Listed below are 10 crystals that contain phosphorus with their elastic constant C13, mean nearest-neighbour distance and Debye temperature. All values were calculated with PBEsol in VASP 6.6.1.

| crystal | C13 (GPa) | mean nearest-neighbour distance (Å) | elastic Debye temperature (K) |
|---|---|---|---|
| Ni2AsP (P-6m2) | 116.61 | 2.35 | 401 |
| CaPd2P2 (I4/mmm) | 105.08 | 2.47 | 376 |
| K4ZnAsP (R3m) | 8.24 | 2.85 | 198 |
| SnP3 (R-3m) | 34.81 | 2.34 | 310 |
| BPS4 (I-4) | 36.26 | 1.95 | 415 |
| AlBP2 (P-4m2) | 74.32 | 2.11 | 701 |
| AlTlAsP (R3m) | 34.04 | 2.44 | 270 |
| Ga3In2As2P3 (R3m) | 37.00 | 2.42 | 326 |
| CsZn4AsP2 (P4/mmm) | 21.34 | 2.58 | 265 |
| GaP (wurtzite) | 35.43 | 2.35 | 432 |

A tendency can be seen for the Debye temperature to be lower where the mean nearest-neighbour distance is larger. An exception is seen with CaPd2P2 and SnP3: CaPd2P2 has the larger mean nearest-neighbour distance (2.47 Å against 2.34 Å), yet its Debye temperature (376 K) is higher than that of SnP3 (310 K). Of all crystals listed, K4ZnAsP has the largest mean nearest-neighbour distance, at 2.85 Å, and BPS4 the smallest, at 1.95 Å.